The formation energy, density, maximum zone-centre phonon frequency without LO shift and volume per atom of crystals of four elements as calculated

The table below lists 13 crystals of four elements together with their formation energy, density, maximum zone-centre phonon frequency without LO shift and volume per atom, all of which were calculated with PET-MAD-S 1.6 in UPET 0.3.1.

\begin{tabular}{lrrrr}
\hline
crystal & formation energy (eV/atom) & density (g/cm³) & max. phonon at Γ, no LO shift (cm⁻¹) & volume per atom (Å³) \\
\hline
In4Te2SeS (I-4m2) & -0.4654 & 6.33 & 168.1 & 27.1 \\
ZrHfTa2S8 (P422) & -1.1740 & 6.20 & 410.6 & 19.8 \\
Zn3Hg2SeS4 (I-4m2) & -0.6810 & 5.91 & 305.9 & 22.6 \\
Cu4BN2Cl (P4/mmm) & 0.0696 & 5.66 & 1444.5 & 12.0 \\
GaIn3Sb3As (Pmm2) & -0.2435 & 5.59 & 221.1 & 31.7 \\
GaIn3Sb3As (Amm2) & -0.2603 & 5.59 & 205.9 & 31.7 \\
InBPN (Cm) & 0.0442 & 5.25 & 1004.0 & 13.5 \\
AlIn4As4P (R3m) & -0.4106 & 5.08 & 366.3 & 26.7 \\
Ga2In2As3F3 (R3) & -0.9749 & 4.87 & 290.3 & 22.2 \\
Si5Ge2SnC4 (P3m1) & 0.3189 & 4.38 & 873.5 & 14.3 \\
Ga2Sb3AsP4 (R3m) & 0.0268 & 4.08 & 409.7 & 28.6 \\
RbZn2AsS (I-4m2) & -0.6629 & 4.02 & 351.6 & 26.7 \\
CsMg4AsN2 (P4/mmm) & -0.5842 & 3.47 & 475.0 & 19.9 \\
\hline
\end{tabular}

As a tendency, the crystals whose maximum zone-centre phonon frequency without LO shift is higher show a smaller volume per atom, even if a few do not fit. A counterexample is provided by Ga2Sb3AsP4, whose maximum zone-centre phonon frequency without LO shift of 409.7 cm⁻¹ is higher than the 290.3 cm⁻¹ of Ga2In2As3F3, while its volume per atom (28.6 Å³) is nevertheless larger than the 22.2 Å³ of Ga2In2As3F3. The same reversal appears when GaIn3Sb3As (Pmm2) is compared with In4Te2SeS. The maximum zone-centre phonon frequency without LO shift of GaIn3Sb3As (Pmm2), 221.1 cm⁻¹, is higher than that of In4Te2SeS, 168.1 cm⁻¹, whereas the volume per atom of GaIn3Sb3As (Pmm2) is larger, at 31.7 Å³ against 27.1 Å³. Calculations like these leave open whether every crystal listed here can be made. Some of them exist only on paper.